**Calculated maximum gap near the Fermi level, defect formation energy and maximum shift of a host atom of point defects in crystals that contain oxygen**

This table summarizes maximum gap near the Fermi level, defect formation energy and maximum shift of a host atom of 6 point defects in crystals that contain oxygen, as computed at the r2SCAN level with the unnamed plane-wave code.

```
crystal	crystal structure	defect	max. gap near the Fermi level (eV)	defect formation energy (eV)	max. shift of a host atom (Å)
Zn2SiO4	I-42d	Zn vacancy, cell of 27 atoms	3.482	7.2	0.13
LaGaO3	Imma	Ga-on-La antisite, cell of 30 atoms	3.143	6.7	0.62
Si2GeO6	C2	O vacancy (site 2 of 3), cell of 35 atoms	5.422	4.4	0.42
ScInSi2O7	C2	Si interstitial, cell of 34 atoms	2.371	3.8	0.66
ZrHfSi2O8	I-4m2	H interstitial, cell of 37 atoms	5.186	3.3	0.42
Rb2IBrO6	R3m	I interstitial, cell of 31 atoms	1.548	2.1	1.28
```

Where the maximum shift of a host atom is larger, the defect formation energy is usually lower. For the Ga-on-La antisite in LaGaO3 and the H interstitial in ZrHfSi2O8, the trend is reversed: 0.62 Å against 0.42 Å in maximum shift of a host atom, but 6.7 eV against 3.3 eV in defect formation energy, so the defect formation energy of the Ga-on-La antisite in LaGaO3 is higher. We find the lowest defect formation energy for the I interstitial in Rb2IBrO6, 2.1 eV, and the highest for the Zn vacancy in Zn2SiO4, 7.2 eV.